Change in volume per atom and density of states near the Fermi level of point defects in crystals that contain nitrogen

For 13 point defects in crystals that contain nitrogen we compute the change in volume per atom and density of states near the Fermi level with PBEsol, using the unnamed plane-wave code, and collect the results in the table below.

| crystal | crystal structure | defect | change in volume (%) | DOS within 0.4 eV of the Fermi level (states/eV per atom) |
|---|---|---|---|---|
| AlIn2AsN2 | Pm | 12.5% Se | 7.5 | 0.137 |
| Hf2InN | P6_3/mmc | Nb-doped, cell of 32 atoms | -0.6 | 0.351 |
| MoN | P6_3mc | Pt-doped, cell of 48 atoms | 0.8 | 0.409 |
| Zr2HfTi3N6 | Cm | 4.17% S | 2.2 | 0.385 |
| TaNbN2 | P-6 | 16.7% C | 1.0 | 0.131 |
| ZrHfN2 | Pm | 8.33% C | 0.6 | 0.295 |
| TaMo3N4 | C2/m | 8.33% W | 0.1 | 0.428 |
| WMo7N8 | Pmm2 | Ta-doped, cell of 32 atoms | 0.5 | 0.381 |
| HfTi3N4 | C2/m | 25% O | 0.7 | 0.393 |
| Ta2NbN3 | P-62c | Zr-doped, cell of 36 atoms | 0.7 | 0.098 |
| TiN | rock salt | 6.25% Pd | 1.4 | 0.470 |
| HfTiN2 | C2 | 11.1% Bi | 2.5 | 0.403 |
| Ta3Nb5N8 | Pm | V-doped, cell of 32 atoms | -1.1 | 0.208 |

In this table the density of states near the Fermi level and the change in volume per atom show no clear relation. AlIn2AsN2 with 12.5% Se shows the largest change in volume per atom in the table (7.5 %), while V-doped Ta3Nb5N8 shows the smallest (-1.1 %).